# Calculated bulk modulus, Debye temperature, mean nearest-neighbour distance and Poisson's ratio of crystals of space group P4/mmm that contain iron

Below are 6 crystals of space group P4/mmm that contain iron with their bulk modulus, Debye temperature, mean nearest-neighbour distance and Poisson's ratio, all calculated with LDA using VASP.

```
crystal  bulk modulus (GPa)  elastic Debye temperature (K)  mean nearest-neighbour distance (Å)  Poisson's ratio
HfTi2Fe               151.0                          342.8                                 2.62           0.3281
FeNiPt2               263.0                          369.0                                 2.61           0.3170
MnFe                  340.7                          663.2                                 2.40           0.2846
Fe2CoNi               221.2                          548.1                                 2.40           0.2690
Mn2FeNi               321.8                          670.6                                 2.39           0.2665
CrAl2Fe               164.8                          605.3                                 2.46           0.2517
```

- The Poisson's ratio ranges from 0.2517 for CrAl2Fe to 0.3281 for HfTi2Fe.
- Where the Poisson's ratio is higher, the Debye temperature tends to be lower.
- Compare MnFe and Fe2CoNi: MnFe has the higher Poisson's ratio (0.2846, 0.2690), but the higher Debye temperature (663.2 K, 548.1 K).